# Crystals that contain magnesium: volume per atom, bulk modulus and formation energy

Each row is one of 16 crystals that contain magnesium, with its calculated volume per atom, bulk modulus and formation energy. The method was SevenNet-0, and the program was SevenNet 0.13.0. Whether each of these crystals can be made is not shown by such calculations. Some are purely hypothetical.

| crystal | volume per atom (Å³) | bulk modulus (GPa) | formation energy (eV/atom) |
|---|---|---|---|
| Mg2Sc3GaO8 (R-3m) | 11.91 | 143.05 | -3.010 |
| Ca3MgO4 (P4/mmm) | 13.18 | 108.10 | -2.846 |
| Mg2Zn5CdO8 (R3m) | 12.90 | 118.38 | -1.687 |
| MgTe (zinc blende) | 34.51 | 35.26 | -0.902 |
| MgZn4Hg3S8 (Pm) | 23.03 | 56.06 | -0.597 |
| Mg5CuO6 (C2/m) | 9.70 | 153.71 | -2.337 |
| CaMgRh4O8 (F-43m) | 12.32 | 153.44 | -1.321 |
| MgZn3Cd2O6 (C2) | 13.82 | 114.54 | -1.499 |
| MgZnSe2 (P3m1) | 25.32 | 49.83 | -0.973 |
| Mg2Zn3CdO6 (R3) | 13.03 | 118.32 | -1.788 |
| MgNb2O6 (Cmmm) | 11.95 | 160.96 | -2.599 |
| MgZn3Cd2O6 (C222) | 13.82 | 114.56 | -1.499 |
| Mg4SiSnO8 (C2/m) | 10.97 | 142.56 | -2.475 |
| Mg5Cu2O7 (C2/m) | 9.59 | 163.90 | -2.068 |
| MgO (rock salt) | 9.63 | 129.93 | -2.726 |
| MgZnCd2O4 (P4/mmm) | 12.06 | 152.25 | -1.433 |

No crystal in the table exceeds Mg5Cu2O7 in bulk modulus, at 163.90 GPa. None falls below MgTe, at 35.26 GPa. Sort the rows by volume per atom, and the bulk modulus mostly falls. Compare CaMgRh4O8 with MgO. The volume per atom is 12.32 Å³ for CaMgRh4O8 and 9.63 Å³ for MgO. The bulk modulus is 153.44 GPa and 129.93 GPa. So CaMgRh4O8 has the larger volume per atom and yet the higher bulk modulus. MgNb2O6 and Mg4SiSnO8 likewise go against the tendency. With 11.95 Å³, MgNb2O6 has the larger volume per atom of the two. Mg4SiSnO8 has 10.97 Å³. Yet the bulk modulus of MgNb2O6, 160.96 GPa, is higher than that of Mg4SiSnO8, 142.56 GPa. Split the table. The 13 crystals that contain oxygen average 136.44 GPa in bulk modulus, the remaining ones 47.05 GPa.